# Calculated surface energy and ionisation energy of films that contain tellurium

The table below gives the surface energy and ionisation energy of 10 films that contain tellurium. All values were calculated with PBE in GPAW.

\begin{tabular}{lrrrr}
\hline
crystal & crystal structure & film & surface energy (J/m²) & ionisation energy (eV) \\
\hline
Ca2TeSe(11-20) & R-3m & 8.7 Å & 0.630 & 4.505 \\
Ba4In2Te2S5(100) & P4/mbm & 12.7 Å & 0.368 & 4.908 \\
KInTe2(101) & I4/mcm & 11.3 Å & 0.284 & 4.806 \\
ZnTe(110) & zinc blende & 17.5 Å & 0.249 & 5.172 \\
Zn2TeSe(11-20) & R3m & 8.4 Å & 0.230 & 5.458 \\
MgCdTe2(11-20) & P3m1 & 4.6 Å & 0.206 & 5.806 \\
SnPbTeSe(11-20) & R3m & 8.9 Å & 0.200 & 4.618 \\
SnTe(110) & rock salt & 9.0 Å & 0.186 & 4.524 \\
PbTe(001) & rock salt & 16.4 Å & 0.168 & 4.626 \\
MnZnTeO(11-20) & P3m1 & 5.9 Å & -0.003 & 4.769 \\
\hline
\end{tabular}

In this table, the ionisation energy and the surface energy show no clear relation. Two crystals of nearly equal ionisation energy, KInTe2(101) at 4.806 eV and MnZnTeO(11-20) at 4.769 eV, have a clearly different surface energy, namely 0.284 J/m² and -0.003 J/m².